The following table gives the calculated estimated Vickers hardness, formation energy and Debye temperature of 18 crystals of space group P3m1. The calculations were carried out with PET-OMat-S in UPET 0.3.1.

| crystal | estimated Vickers hardness (GPa) | formation energy (eV/atom) | elastic Debye temperature (K) |
|---|---|---|---|
| AlIn5Sb3As3 | 3.1 | -0.1604 | 208 |
| Al3GaIn2Sb6 | 3.5 | -0.1142 | 230 |
| Al4In4Sb5As3 | 3.4 | -0.1567 | 231 |
| In4As3P | 4.0 | -0.2252 | 244 |
| Ga8Sb7P | 4.4 | -0.1529 | 254 |
| Ga6Sb3As2P | 4.8 | -0.2041 | 277 |
| AlGaSbAs | 4.8 | -0.2442 | 292 |
| Al5GaSb3As3 | 4.8 | -0.2581 | 309 |
| Ga5BAs6 | 6.1 | -0.1710 | 334 |
| AlGa2As3 | 6.0 | -0.3819 | 338 |
| Ga2InAsN2 | 6.0 | -0.0915 | 338 |
| Ga2BSbAs2 | 6.8 | -0.0519 | 344 |
| Ga2AsP | 6.3 | -0.3662 | 355 |
| Al3Ga3As5P | 6.1 | -0.4142 | 362 |
| SiGe2 | 7.5 | 0.0212 | 397 |
| Si5Ge7 | 7.7 | 0.0211 | 417 |
| GaIn2N3 | 9.6 | -0.0845 | 426 |
| Ga3InN4 | 13.0 | -0.3240 | 529 |

Crystals with a higher estimated Vickers hardness tend to have a higher Debye temperature as well. The tendency does not hold for Ga2BSbAs2 and Al3Ga3As5P. Here Ga2BSbAs2 has the higher estimated Vickers hardness (6.8 GPa, against 6.1 GPa for Al3Ga3As5P), but its Debye temperature, 344 K, is lower than the 362 K found for Al3Ga3As5P. Among the crystals listed, Ga3InN4 has the highest Debye temperature, at 529 K, whereas the lowest Debye temperature, 208 K, belongs to AlIn5Sb3As3. Averaged over the 3 crystals that contain nitrogen, the Debye temperature amounts to 431 K. For the rest of the table the corresponding mean is 306 K.